The electron affinity, band gap and ionisation energy of films that contain lithium

Calculations with PBEsol, carried out in Quantum ESPRESSO, give the electron affinity, band gap and ionisation energy of the 7 films that contain lithium listed below. Relaxed structures were taken from a prior step with PBE.

| crystal | crystal structure | film | electron affinity (eV) | band gap (eV) | ionisation energy (eV) |
|---|---|---|---|---|---|
| LiNO2(010) | Imm2 | 12.9 Å | 5.14 | 1.9 | 7.002 |
| LiAgF2(110) | I-42d | 9.2 Å | 4.48 | 1.8 | 6.257 |
| LiSbSe2(010) | Cm | 11.4 Å | 4.41 | 0.6 | 5.029 |
| Li2ZnCdP2(11-20) | R3m | 4.2 Å | 2.84 | 1.4 | 4.247 |
| Li3LaSeC(11-20) | P3m1 | 6.1 Å | 2.25 | 0.9 | 3.203 |
| Li2S(111) | antifluorite | 16.5 Å | 1.22 | 3.4 | 4.656 |
| Li2O(111) | antifluorite | 21.4 Å | 0.99 | 3.0 | 3.988 |

Among these crystals, the highest ionisation energy belongs to LiNO2(010) (7.002 eV) and the lowest ionisation energy to Li3LaSeC(11-20) (3.203 eV). A tendency can be seen for the ionisation energy to be higher in crystals whose electron affinity is larger. Li2ZnCdP2(11-20) and Li2S(111) run against this tendency: the electron affinity of Li2ZnCdP2(11-20) is larger (2.84 eV against 1.22 eV), yet its ionisation energy is lower (4.247 eV against 4.656 eV).